For 11 crystals of space group Immm that contain platinum, lattice parameter a and lattice parameter b were calculated with r2SCAN using the unnamed code. The results are tabulated below.

| crystal | a (Å) | b (Å) |
|---|---|---|
| Ni4PtSi10 | 3.84 | 5.5297 |
| Co2PtSi6 | 3.81 | 5.6039 |
| Nb2PtSi2 | 3.77 | 5.2266 |
| Na2PtO2 | 3.14 | 4.5714 |
| Li2PtO2 | 3.07 | 3.7906 |
| Au2Pt | 2.87 | 4.0634 |
| Pt2W | 2.77 | 3.9575 |
| VPt2 | 2.72 | 3.7925 |
| PtRh2 | 2.72 | 3.8438 |
| PtRu2 | 2.71 | 3.7961 |
| Cu4Pt | 2.68 | 3.5369 |

The largest lattice parameter a is found for Ni4PtSi10 and the smallest lattice parameter a for Cu4Pt, at 3.84 Å and 2.68 Å. A larger lattice parameter a generally goes with a larger lattice parameter b in this set. One exception is Li2PtO2 compared with PtRh2: its lattice parameter a is larger (3.07 Å against 2.72 Å), but its lattice parameter b is smaller (3.7906 Å against 3.8438 Å). Of the crystals listed, 3 contain silicon. Their mean lattice parameter a is 3.81 Å, compared with 2.83 Å for the others.